In the table below are the substitution energy, density of states near the Fermi level and distance to the site's neighbours of 6 point defects in crystals that contain tellurium. These values were not taken from elsewhere but calculated by us with r2SCAN+D3(BJ) in the unnamed plane-wave code.

```json
[
  {"crystal": "Zr3PtTe4S4", "crystal structure": "Pm", "defect": "Br-doped, cell of 24 atoms", "substitution energy (eV)": -0.01, "DOS within 0.4 eV of the Fermi level (states/eV per atom)": 0.22, "mean distance to neighbours (Å)": 2.992},
  {"crystal": "TiTe2", "crystal structure": "CdI2 type", "defect": "Zr-doped, cell of 27 atoms", "substitution energy (eV)": -0.54, "DOS within 0.4 eV of the Fermi level (states/eV per atom)": 0.45, "mean distance to neighbours (Å)": 2.858},
  {"crystal": "ZrSnTe4", "crystal structure": "P-3m1", "defect": "Al-doped, cell of 24 atoms", "substitution energy (eV)": -0.51, "DOS within 0.4 eV of the Fermi level (states/eV per atom)": 0.34, "mean distance to neighbours (Å)": 2.801},
  {"crystal": "ZrHfTe2Se2", "crystal structure": "P3m1", "defect": "As-doped, cell of 24 atoms", "substitution energy (eV)": 1.73, "DOS within 0.4 eV of the Fermi level (states/eV per atom)": 0.19, "mean distance to neighbours (Å)": 2.615},
  {"crystal": "W2Mo2Te5Se3", "crystal structure": "Pm", "defect": "As-doped, cell of 24 atoms", "substitution energy (eV)": 0.55, "DOS within 0.4 eV of the Fermi level (states/eV per atom)": 0.29, "mean distance to neighbours (Å)": 2.537},
  {"crystal": "W3MoTe4S4", "crystal structure": "Pm", "defect": "As-doped, cell of 24 atoms", "substitution energy (eV)": 1.51, "DOS within 0.4 eV of the Fermi level (states/eV per atom)": 0.23, "mean distance to neighbours (Å)": 2.522}
]
```

On the whole, crystals with a higher substitution energy tend to have a smaller distance to the site's neighbours, although the trend is not without exceptions. This tendency does not hold everywhere. Br-doped Zr3PtTe4S4 has a higher substitution energy than Zr-doped TiTe2 (-0.01 eV against -0.54 eV), yet its distance to the site's neighbours of 2.992 Å is larger than the 2.858 Å of Zr-doped TiTe2. Of all the entries, Br-doped Zr3PtTe4S4 shows the largest distance to the site's neighbours, namely 2.992 Å, and As-doped W3MoTe4S4 the smallest, namely 2.522 Å.

Defect energies are reported for neutral defects, with atoms exchanged against the pure elements.